For 16 films with (010) faces I calculated the maximum atomic spin moment and mean nearest-neighbour distance with PBE, using VASP 6.6.1, and collected the results below.

| crystal | crystal structure | film | max. spin moment of an atom (μB) | mean nearest-neighbour distance (Å) |
|---|---|---|---|---|
| CrNiTe2(010) | Imm2 | 17.1 Å | 3.569 | 2.65 |
| Fe3Co2Ni(010) | Cmmm | 11.7 Å | 2.931 | 2.43 |
| Fe3Pd(010) | Cmmm | 8.4 Å | 2.864 | 2.50 |
| Fe5Ni(010) | Cmmm | 6.0 Å | 2.753 | 2.45 |
| VWO4(010) | Cmmm | 3.4 Å | 2.083 | 1.94 |
| FeCoB2(010) | Amm2 | 4.3 Å | 2.067 | 1.93 |
| Co3NiCu(010) | Imm2 | 3.5 Å | 1.841 | 2.38 |
| FeSb2(010) | Pnnm | 6.5 Å | 1.720 | 2.55 |
| Fe2Sb3As(010) | – | 13 Å, As at the surface | 1.434 | 2.47 |
| Co2Si(010) | Pnma | 3.7 Å | 1.307 | 2.37 |
| TiVO4(010) | Cmmm | 13.2 Å | 1.085 | 1.88 |
| CoNi2Ge3(010) | – | 10 Å, Co at the surface | 0.705 | 2.38 |
| MgCu2O3(010) | Pmmn | 9.5 Å | 0.363 | 1.97 |
| MgZn2CuO4(010) | – | 8 Å, Cu at the surface | 0.231 | 1.89 |
| ZrHfTi2Si4(010) | – | 10 Å, Zr at the surface | 0.171 | 2.52 |
| HfTi2NbSi4(010) | – | 10 Å, Nb at the surface | 0.120 | 2.50 |

Maximum atomic spin moment and mean nearest-neighbour distance don't follow each other in any obvious way here. Averaged over the 3 crystals that contain titanium, the maximum atomic spin moment is 0.459 μB. For the rest it is 1.836 μB.